# Calculated surface energy, electron affinity and minimum direct gap of films with (100) faces

The table lists surface energy, electron affinity and minimum direct gap for 7 films with (100) faces. All values were calculated with PBEsol in GPAW.

```
crystal,crystal structure,film,surface energy (J/m²),electron affinity (eV),minimum direct gap (eV)
AlGaS3(100),C2/m,15.1 Å,0.2,5.4,0.982
NaAgO2(100),C2/m,5.6 Å,0.2,4.8,1.101
Na2MgCl4(100),Pbam,13.7 Å,0.3,2.8,3.997
LiSbBr2F2(100),Pmn2_1,5.9 Å,0.4,3.5,2.188
RbLiSe(100),P4/nmm,11.4 Å,0.4,1.9,2.126
YAgTe2(100),P-42_1m,13.8 Å,0.5,4.5,0.845
HfTiO4(100),C2/m,10.0 Å,1.3,4.0,2.181
```

AlGaS3(100) and RbLiSe(100) mark the two ends of the range in electron affinity, with 5.4 eV and 1.9 eV. As a rule, the entries with a larger electron affinity are those with a smaller minimum direct gap. Compare LiSbBr2F2(100) with RbLiSe(100). LiSbBr2F2(100) has the larger electron affinity, 3.5 eV against 1.9 eV, and still its minimum direct gap of 2.188 eV is larger than the 2.126 eV of RbLiSe(100).